**Calculated maximum gap near the Fermi level, defect formation energy and maximum shift of a host atom for oxygen vacancies**

The table below lists the maximum gap near the Fermi level, defect formation energy and maximum shift of a host atom of 7 oxygen vacancies, all calculated with r2SCAN+D3(BJ) in the unnamed plane-wave code.

```
crystal    crystal structure                                               defect  max. gap near the Fermi level (eV)  defect formation energy (eV)  max. shift of a host atom (Å)
Ca2PtO4                 Pbam  O vacancy (next to 4 Ca and 1 Pt), cell of 27 atoms                               1.246                          3.92                            0.2
Zn3CdO4                 P3m1            O vacancy (site 3 of 8), cell of 47 atoms                               0.533                          4.27                            0.4
MgZnO2                  P3m1  O vacancy (next to 1 Mg and 3 Zn), cell of 35 atoms                               2.590                          4.71                            0.2
TaInO4                  P2/c  O vacancy (next to 1 In and 2 Ta), cell of 23 atoms                               2.566                          4.99                            0.7
Ba2LaTaO6                R-3                          O vacancy, cell of 29 atoms                               2.996                          6.86                            0.2
Mg2SiO4               spinel                          O vacancy, cell of 55 atoms                               3.881                          6.98                            0.1
LiTaO3                   R3c                          O vacancy, cell of 39 atoms                               3.202                          7.03                            0.1
```

As a rule of thumb for this set, the higher the defect formation energy, the larger the maximum gap near the Fermi level, with some exceptions. An example that goes the other way: the defect formation energy of the O vacancy in Zn3CdO4 (4.27 eV) is higher than that of the O vacancy in Ca2PtO4 (3.92 eV), and still the O vacancy in Zn3CdO4 has a smaller maximum gap near the Fermi level, 0.533 eV compared with 1.246 eV. The largest maximum gap near the Fermi level in this set belongs to the O vacancy in Mg2SiO4 (3.881 eV). The smallest belongs to the O vacancy in Zn3CdO4 (0.533 eV). These are neutral defects, and the energies assume atoms are exchanged with the pure elements.